For 12 crystals of space group Cm I computed the volume per atom, density and formation energy using PBEsol as implemented in VASP 6.6.1. The values are collected below. The mean atomic mass is determined by the formula and is not a computed result.

```
crystal	volume per atom (Å³)	mean atomic mass (u)	density (g/cm³)	formation energy (eV/atom)
Al3NiCu3	12.371	47.2	6.33	-0.31
Al2In4P3N3	18.017	54.0	4.98	-0.23
AlGa4InAs2P4	21.764	57.9	4.42	-0.35
GaGe11	18.314	72.4	6.56	0.15
Hf2TaNb2CN4	10.988	79.2	11.97	-1.39
Hf4Se3S5	23.011	92.6	6.68	-1.49
In4Ni3Cu2Ag2Pd5	14.874	94.4	10.54	-0.22
CoNiPt6Si8	14.093	94.5	11.14	-0.72
Ge2Sb2Te3Se2	28.122	103.3	6.10	-0.11
Zn3Cd3Te5Se	30.005	104.2	5.77	-0.39
ZnCd3Hg4Te8	33.603	139.1	6.87	-0.25
Hg6Te5Se	33.622	160.0	7.90	-0.15
```

Hg6Te5Se has the largest volume per atom in the table, 33.622 Å³, and Hf2TaNb2CN4 the smallest, 10.988 Å³. There is a tendency for the mean atomic mass to be higher in crystals whose volume per atom is larger, but it does not hold for every pair. Compare AlGa4InAs2P4 with CoNiPt6Si8: the first has the larger volume per atom (21.764 Å³ against 14.093 Å³) and still the lower mean atomic mass (57.9 u against 94.5 u).